### Ionisation energy, electron affinity and band gap for films with (001) faces

This table holds ionisation energy, electron affinity and band gap of 6 films with (001) faces. None of it is measured. I calculated everything with HSE06@PBE in GPAW. Before computing the values, I relaxed the structures with PBEsol.

| crystal | crystal structure | film | ionisation energy (eV) | electron affinity (eV) | band gap (eV) |
|---|---|---|---|---|---|
| Ge(001) | P4_32_12 | 5.3 Å, H-capped | 5.60 | 3.05 | 2.558 |
| SiO2(001) | rutile | 8.0 Å | 8.20 | 3.64 | 4.557 |
| NaCl(001) | rock salt | 5.6 Å | 7.85 | 1.47 | 6.378 |
| HfO2(001) | – | 8 Å, Hf at the surface | 6.45 | 1.68 | 4.767 |
| Si(001) | diamond | 4.1 Å, H-capped | 6.13 | 3.15 | 2.974 |
| CaSe(001) | rock salt | 8.8 Å | 5.33 | 1.99 | 3.337 |

A larger band gap tends to go with a higher ionisation energy, though not in every case. NaCl(001) and SiO2(001) go against this. NaCl(001) has the larger band gap (6.378 eV against 4.557 eV), yet its ionisation energy is lower: 7.85 eV against 8.20 eV. The band gap ranges from 2.558 eV for Ge(001) to 6.378 eV for NaCl(001).